### Surface energy and density of states near the Fermi level across films that contain hafnium

Using VASP 6.6.1 with PBEsol, we obtained the surface energy and density of states near the Fermi level of 15 films that contain hafnium, listed in the table below.

| crystal | crystal structure | film | surface energy (J/m²) | DOS within 0.2 eV of the Fermi level (states/eV per atom) |
|---|---|---|---|---|
| HfN(001) | rock salt | 11.3 Å | 1.7 | 0.32 |
| Hf2Pd(100) | I4/mmm | 9.8 Å | 2.3 | 0.79 |
| HfTiSi2(010) | Pmc2_1 | 15.3 Å | 2.6 | 0.60 |
| HfTa2Si4Ge2(001) | C222 | 6.7 Å | 2.7 | 0.87 |
| HfSi2(100) | Cmcm | 3.7 Å | 2.2 | 0.80 |
| Hf4TiN5(110) | I4/mmm | 8.9 Å | 1.7 | 0.44 |
| ZrHfN(100) | Pmn2_1 | 8.1 Å | 2.5 | 0.80 |
| HfTa2Si6(001) | C222 | 6.6 Å | 2.6 | 0.94 |
| HfB2(11-20) | P6/mmm | 10.9 Å | 4.0 | 0.42 |
| HfTi(010) | Cm | 6.1 Å | 2.0 | 1.27 |
| Hf4CN3(010) | C2/m | 4.8 Å | 3.4 | 0.54 |
| Hf3S4(001) | C2/m | 5.6 Å | 0.5 | 0.36 |
| ZrHf2WC4(010) | C2/m | 8.0 Å | 3.3 | 0.31 |
| HfCo2Si(110) | P4/mmm | 7.9 Å | 1.9 | 0.66 |
| ZrHfN2(110) | P4/mmm | 9.1 Å | 1.7 | 0.40 |

At the top of the density of states near the Fermi level range stands HfTi(010) with 1.27 states/eV per atom. At the bottom stands ZrHf2WC4(010) with 0.31 states/eV per atom. Sorting the crystals by surface energy gives no recognizable pattern in the density of states near the Fermi level.